**Mean nearest-neighbour distance and surface energy across films that contain arsenic**

This table holds calculated values of mean nearest-neighbour distance and surface energy for 11 films that contain arsenic. The calculations used PET-OMAD-S and were run in UPET.

| crystal | crystal structure | film | mean nearest-neighbour distance (Å) | surface energy (J/m²) |
|---|---|---|---|---|
| GaIn2As2N(100) | Imm2 | 7.7 Å | 2.18 | 0.37 |
| GaAs(11-20) | wurtzite | 4.1 Å | 2.40 | 0.53 |
| VAs(001) | Pnma | 6.3 Å | 2.43 | 1.73 |
| MgSiAs2(110) | I-42d | 6.3 Å | 2.39 | 0.69 |
| Al2GaAs2N(100) | Imm2 | 3.8 Å | 2.03 | 0.53 |
| SrMg2As2(10-11) | P-3m1 | 6.8 Å | 2.72 | 0.51 |
| SrAu2As2(100) | P4/nmm | 9.0 Å | 2.69 | 0.57 |
| TaSiAs(100) | P4/nmm | 8.8 Å | 2.57 | 2.05 |
| InAs(110) | zinc blende | 4.3 Å | 2.60 | 0.46 |
| Sc6As2S(010) | C2/m | 5.6 Å | 2.59 | 1.42 |
| Al3AsP2(100) | Imm2 | 5.9 Å | 2.36 | 0.98 |

The mean nearest-neighbour distance and the surface energy show no clear relation in this table. InAs(110) and Sc6As2S(010) have nearly the same mean nearest-neighbour distance, 2.60 Å and 2.59 Å, but clearly different surface energies, 0.46 J/m² and 1.42 J/m². SrMg2As2(10-11) reaches the largest mean nearest-neighbour distance in the table (2.72 Å), while Al2GaAs2N(100) has the smallest (2.03 Å).